**C-axis Drude plasma energy, c-axis product of resistivity and mean free path and mean nearest-neighbour distance of crystals that contain carbon**

None of the values below were measured. The c-axis Drude plasma energy, c-axis product of resistivity and mean free path and mean nearest-neighbour distance of these 10 crystals that contain carbon were calculated with PBE in VASP 6.6.1. Mean atomic mass comes straight from the formula rather than from the calculations.

```json
[
  {"crystal": "LaPt2B2C", "structure": "I4/mmm", "mean atomic mass (u)": 94, "c-axis Drude plasma energy (eV)": 5.1, "c-axis product of resistivity and mean free path (×10⁻¹⁶ Ω m²)": 10.88, "mean nearest-neighbour distance (Å)": 1.966},
  {"crystal": "YNi2P2C", "structure": "I4/mmm", "mean atomic mass (u)": 47, "c-axis Drude plasma energy (eV)": 4.1, "c-axis product of resistivity and mean free path (×10⁻¹⁶ Ω m²)": 12.29, "mean nearest-neighbour distance (Å)": 2.038},
  {"crystal": "TiVCN", "structure": "P3m1", "mean atomic mass (u)": 31, "c-axis Drude plasma energy (eV)": 3.9, "c-axis product of resistivity and mean free path (×10⁻¹⁶ Ω m²)": 12.27, "mean nearest-neighbour distance (Å)": 2.113},
  {"crystal": "TaWC", "structure": "P3m1", "mean atomic mass (u)": 126, "c-axis Drude plasma energy (eV)": 6.0, "c-axis product of resistivity and mean free path (×10⁻¹⁶ Ω m²)": 9.99, "mean nearest-neighbour distance (Å)": 2.152},
  {"crystal": "HfTaWC3", "structure": "I4mm", "mean atomic mass (u)": 97, "c-axis Drude plasma energy (eV)": 4.1, "c-axis product of resistivity and mean free path (×10⁻¹⁶ Ω m²)": 17.85, "mean nearest-neighbour distance (Å)": 2.229},
  {"crystal": "ZrTiC2", "structure": "R-3m", "mean atomic mass (u)": 41, "c-axis Drude plasma energy (eV)": 3.6, "c-axis product of resistivity and mean free path (×10⁻¹⁶ Ω m²)": 23.19, "mean nearest-neighbour distance (Å)": 2.244},
  {"crystal": "TaNbC2", "structure": "P4/mmm", "mean atomic mass (u)": 74, "c-axis Drude plasma energy (eV)": 7.7, "c-axis product of resistivity and mean free path (×10⁻¹⁶ Ω m²)": 7.20, "mean nearest-neighbour distance (Å)": 2.246},
  {"crystal": "Hf2NbC2N", "structure": "I4mm", "mean atomic mass (u)": 81, "c-axis Drude plasma energy (eV)": 3.9, "c-axis product of resistivity and mean free path (×10⁻¹⁶ Ω m²)": 19.55, "mean nearest-neighbour distance (Å)": 2.263},
  {"crystal": "HfTaCN", "structure": "P3m1", "mean atomic mass (u)": 96, "c-axis Drude plasma energy (eV)": 4.7, "c-axis product of resistivity and mean free path (×10⁻¹⁶ Ω m²)": 12.59, "mean nearest-neighbour distance (Å)": 2.272},
  {"crystal": "ZrHf2C2N", "structure": "I4mm", "mean atomic mass (u)": 81, "c-axis Drude plasma energy (eV)": 5.3, "c-axis product of resistivity and mean free path (×10⁻¹⁶ Ω m²)": 14.64, "mean nearest-neighbour distance (Å)": 2.294}
]
```

Looking at c-axis product of resistivity and mean free path alone, ZrTiC2 leads with 23.19 ×10⁻¹⁶ Ω m², and TaNbC2 trails with 7.20 ×10⁻¹⁶ Ω m². By and large, the larger the c-axis product of resistivity and mean free path, the lower the c-axis Drude plasma energy. Not every pair fits. With a c-axis product of resistivity and mean free path of 14.64 ×10⁻¹⁶ Ω m², ZrHf2C2N is ahead of TiVCN at 12.27 ×10⁻¹⁶ Ω m², but its c-axis Drude plasma energy of 5.3 eV is higher than the 3.9 eV of TiVCN.

Whether all of these crystals can be made is a question such calculations do not answer, and a few exist only on paper.